For 7 crystals with the wurtzite structure, the lattice parameter c, c-axis lattice thermal conductivity at 300 K, Young's modulus and formation energy were calculated with PBEsol, using the unnamed code. The results are given in the table below.

```
crystal	c (Å)	c-axis lattice thermal conductivity at 300 K (W/(m K))	Young's modulus (GPa)	formation energy (eV/atom)
AlN	4.984	288.40	298.19	-1.473
ZnO	5.214	51.19	110.77	-1.468
CdO	5.656	16.84	45.86	-1.016
InN	5.714	136.93	142.86	0.002
CdS	6.710	14.79	47.51	-0.646
HgS	6.778	1.95	43.47	-0.199
CdSe	7.021	8.32	40.93	-0.568
```

The formation energy broadly follows the lattice parameter c: where the lattice parameter c is larger, the formation energy is mostly higher too. The tendency does not hold for every pair. For CdSe, the lattice parameter c is larger than for InN (7.021 Å and 5.714 Å), but the formation energy is lower (-0.568 eV/atom and 0.002 eV/atom).